### Point defects in crystals that contain silicon: maximum gap near the Fermi level and maximum atomic spin moment

The following table holds 9 point defects in crystals that contain silicon. For each of them the maximum gap near the Fermi level and maximum atomic spin moment were calculated with r2SCAN+rVV10, and the program used was the unnamed code.

| crystal | crystal structure | defect | max. gap near the Fermi level (eV) | max. spin moment of an atom (μB) |
|---|---|---|---|---|
| Mg2SiO4 | spinel | Mg-on-Si antisite, cell of 56 atoms | 6.031 | 0.00 |
| BaSi2 | Pnma | Au-doped, cell of 48 atoms | 0.330 | 0.10 |
| ZrSiO4 | I4_1/a | Sb-doped, cell of 48 atoms | 2.700 | 0.18 |
| CdSiN2 | Pna2_1 | C-doped, cell of 32 atoms | 0.990 | 0.37 |
| Tl2SiF6 | Fm-3m | Tl vacancy, cell of 35 atoms | 4.896 | 0.38 |
| SiC | P6_3mc | Nb-doped, cell of 32 atoms | 2.030 | 0.44 |
| CuSiO3 | Pmma | 25% Al | 1.848 | 0.57 |
| SiO2 | I-42d | 12.5% Fe | 2.346 | 3.08 |
| SiSn6O8 | F-43m | Fe-doped, cell of 60 atoms | 1.209 | 3.80 |

Knowing the maximum gap near the Fermi level of a crystal in this table tells us little about its maximum atomic spin moment. The maximum gap near the Fermi level is largest for the Mg-on-Si antisite in Mg2SiO4, at 6.031 eV, and smallest for Au-doped BaSi2, at 0.330 eV.